This table holds calculated band gaps for 11 crystals of space group R3m. The method was SCAN, run in VASP. Structural relaxation was done first, with rev-vdW-DF2, not with the method used for the values here. Unlike the other values, the mean atomic mass is simply worked out from the formula.

```
crystal    band gap (eV)  mean atomic mass (u)
WTe2               1.037                146.35
MoS2               0.989                 53.36
MoSe2              0.976                 84.63
MoTe2              0.897                117.05
GeBiSbS4           0.271                 75.94
Ge2Bi2Te5          0.262                133.47
Sb2Te2Se           0.214                115.54
GePb4C3            0.000                117.18
GeSnPbC            0.000                102.64
SiSnPbC            0.000                 91.50
SiPbSb2            0.000                119.70
```

The series MoS2 0.989 eV, MoSe2 0.976 eV, MoTe2 0.897 eV changes one element at a time, down a single group. The band gap drops steadily along it. The mean atomic mass says little about the band gap here. The two do not follow each other in any clear way.

MoTe2 and GePb4C3 have almost the same mean atomic mass: 117.05 u and 117.18 u. Their band gap differs clearly, 0.897 eV against 0.000 eV. Split the table in two. The 3 crystals that contain molybdenum have a mean band gap of 0.954 eV. The others have a mean of 0.223 eV.